# Computed maximum atomic spin moment and gap between filled and empty levels of point defects in crystals that contain germanium

Calculations with SCAN, performed in VASP, yield the maximum atomic spin moment and gap between filled and empty levels of the 10 point defects in crystals that contain germanium listed below. The structures used here are those obtained earlier by relaxation with r2SCAN.

```
crystal     crystal structure                                      defect  max. spin moment of an atom (μB)  gap between filled and empty levels (eV)
Si2GeO6                    C2                  Bi-doped, cell of 36 atoms                             0.323                                      0.80
Si2Ge3SnN8                 Pm                                     6.25% C                             0.404                                      1.23
LaYGeO5                    Pc            H interstitial, cell of 33 atoms                             0.202                                      1.00
CdGeO3                    R-3                                      25% Sb                             0.162                                      0.00
GeSnO4                   P2/c                   N-doped, cell of 24 atoms                             0.634                                      2.16
SiGe5N8                    Pm                                      20% In                             0.274                                      0.00
Si6GeC5                  P31m                                    5.56% Bi                             0.153                                      0.00
Si5GeN8                    Pm                                     6.25% C                             0.391                                      1.19
SiGe3O8                  Cmmm                  As-doped, cell of 24 atoms                             0.329                                      0.83
YTaGe2O8                I-4m2  Ge vacancy (site 2 of 2), cell of 35 atoms                             0.695                                      1.17
```

The maximum atomic spin moment and the gap between filled and empty levels tend to rise together across the table. The tendency does not hold for Bi-doped Si2GeO6 and the H interstitial in LaYGeO5. With a maximum atomic spin moment of 0.323 μB, Bi-doped Si2GeO6 exceeds the H interstitial in LaYGeO5 (0.202 μB), but the gap between filled and empty levels of Bi-doped Si2GeO6, 0.80 eV, is smaller than that of the H interstitial in LaYGeO5, 1.00 eV. A further exception is the Ge vacancy in YTaGe2O8, whose maximum atomic spin moment of 0.695 μB is larger than the 0.404 μB of Si2Ge3SnN8 with 6.25% C, while its gap between filled and empty levels of 1.17 eV is smaller than that of Si2Ge3SnN8 with 6.25% C (1.23 eV).